This table records the elastic constant C13 and minimum optical phonon frequency obtained for 12 crystals that contain oxygen. All values were calculated with PBEsol in VASP 6.6.1.

```
crystal             C13 (GPa)  min. optical phonon at Γ (cm⁻¹)
BiAsO4 (I4_1/a)          98.1                            81.28
RbTcO4 (I4_1/a)          14.4                            51.85
CaLi2PbO4 (I-42m)        46.5                           176.21
Cs2CdS2O6 (R-3m)         18.5                            77.48
Ca2TaAlO6 (P4/mmm)       96.1                           -95.12
LaMgNO (P4/mmm)          88.5                          -233.16
Y2SeO2 (P-3m1)           74.2                           138.89
SnSiO4 (I4_1/amd)       144.9                           128.07
ZnCdSn2O6 (R3)           92.1                           109.01
CdAgHCO3 (P-6m2)         52.0                          -172.54
Li2TaSbO6 (R-3)         109.7                           -64.60
CsCdP3O6 (R3)            21.7                            64.55
```

In these results, minimum optical phonon frequency and elastic constant C13 did not appear to be related in any clear way. In the phonon table, negative frequencies were used to denote imaginary frequencies. An imaginary frequency indicated that the structure was not stable in the form that was calculated.